For 6 crystals of space group R3m, the formation energy, density and volume per atom were calculated with PET-MAD-S 1.6 using UPET 0.3.1, and the results are collected in the following table. Of the quantities in the table, the mean atomic mass is the one that follows from the formula rather than from a calculation.

```
crystal    formation energy (eV/atom)  mean atomic mass (u)  density (g/cm³)  volume per atom (Å³)
AlBP2                           -0.34                  24.9            2.601                15.917
GaBAsN                          -0.35                  42.4            5.545                12.688
Si5Ge3                           0.00                  44.8            3.530                21.066
SnC                              0.73                  65.4            6.749                16.080
Si3Ge4Sn3                        0.10                  73.1            4.765                25.471
Ba2AuN                          -0.70                 121.4            7.211                27.959
```

The volume per atom and the mean atomic mass broadly rise together. Where the volume per atom is larger, the mean atomic mass is usually higher too. Comparing AlBP2 with GaBAsN shows a departure from the tendency: AlBP2 has the larger volume per atom (15.917 Å³ versus 12.688 Å³) but the lower mean atomic mass (24.9 u versus 42.4 u). AlBP2 and SnC have almost the same volume per atom, 15.917 Å³ and 16.080 Å³, yet their values of the mean atomic mass differ clearly, at 24.9 u and 65.4 u. The two ends of the range in volume per atom are marked by Ba2AuN, with 27.959 Å³, and by GaBAsN, with 12.688 Å³.